The following table gives calculated values of gap between filled and empty levels and maximum atomic spin moment for 7 point defects in crystals that contain oxygen. All calculations used LAK and were run in VASP. Structural relaxation was carried out separately, with r2SCAN, prior to these calculations.

```
crystal   crystal structure                        defect  gap between filled and empty levels (eV)  max. spin moment of an atom (μB)
SiO2                 P3_221     N-doped, cell of 27 atoms                                       2.2                             0.592
Ta3NbO10                 Cm                          5% N                                       1.8                             0.566
ScBiO3                  R3c    Pb-doped, cell of 30 atoms                                       0.6                             0.231
Al3GaO6                  R3  Ga vacancy, cell of 39 atoms                                       0.3                             0.579
MgO               rock salt  Mg vacancy, cell of 53 atoms                                       0.0                             0.192
AgReO4               I4_1/a     W-doped, cell of 24 atoms                                       0.0                             0.162
Ba3Nb2O8               R-3m    Sn-doped, cell of 26 atoms                                       0.0                             0.260
```

As a rule, though not without exception, a crystal with a larger gap between filled and empty levels also has a larger maximum atomic spin moment. The trend does not hold for every pair. Ta3NbO10 with 5% N has the larger gap between filled and empty levels (1.8 eV against 0.3 eV), yet its maximum atomic spin moment is smaller than that of the Ga vacancy in Al3GaO6 (0.566 μB against 0.579 μB).